Below are the maximum shift of a host atom, defect formation energy and outward shift of the neighbours of 11 oxygen vacancies. We calculated them with SevenNet-l3i5+D3(BJ), using SevenNet.

| crystal | crystal structure | defect | max. shift of a host atom (Å) | defect formation energy (eV) | mean outward shift of neighbours (Å) |
|---|---|---|---|---|---|
| In2Si2O7 | C2/m | O vacancy (site 2 of 3), cell of 32 atoms | 0.38 | 5.44 | -0.38 |
| BaSrTi2O6 | R3m | O vacancy (5-fold site), cell of 29 atoms | 0.26 | 5.18 | 0.19 |
| ZnO | zinc blende | O vacancy, cell of 31 atoms | 0.22 | 1.16 | -0.22 |
| ZnGa2O4 | spinel | O vacancy, cell of 27 atoms | 0.55 | 5.40 | -0.17 |
| HfSiO4 | Cmmm | O vacancy (next to 2 Si), cell of 23 atoms | 0.39 | 5.40 | 0.27 |
| BiAsO4 | I4_1/a | O vacancy, cell of 23 atoms | 0.23 | 1.95 | -0.22 |
| ZrTi3O8 | P1 | O vacancy (site 6 of 8), cell of 23 atoms | 0.40 | 5.05 | 0.07 |
| ZrHfO4 | Pc | O vacancy (site 4 of 4), cell of 23 atoms | 0.15 | 6.75 | -0.02 |
| Mg2TiSiO6 | Cm | O vacancy (next to 1 Si), cell of 29 atoms | 0.30 | 6.14 | -0.11 |
| ZrO2 | CdI2 type | O vacancy, cell of 26 atoms | 0.22 | 6.38 | 0.15 |
| CeSO | P3m1 | O vacancy (site 2 of 3), cell of 35 atoms | 0.34 | 5.09 | 0.14 |

The maximum shift of a host atom says little about the defect formation energy here. The two do not follow each other in any clear way. The O vacancy in ZnGa2O4 has the largest maximum shift of a host atom in the table, at 0.55 Å. The O vacancy in ZrHfO4 has the smallest maximum shift of a host atom, at 0.15 Å.

These are neutral defects. The pure elements serve as the source and sink of atoms for their energies.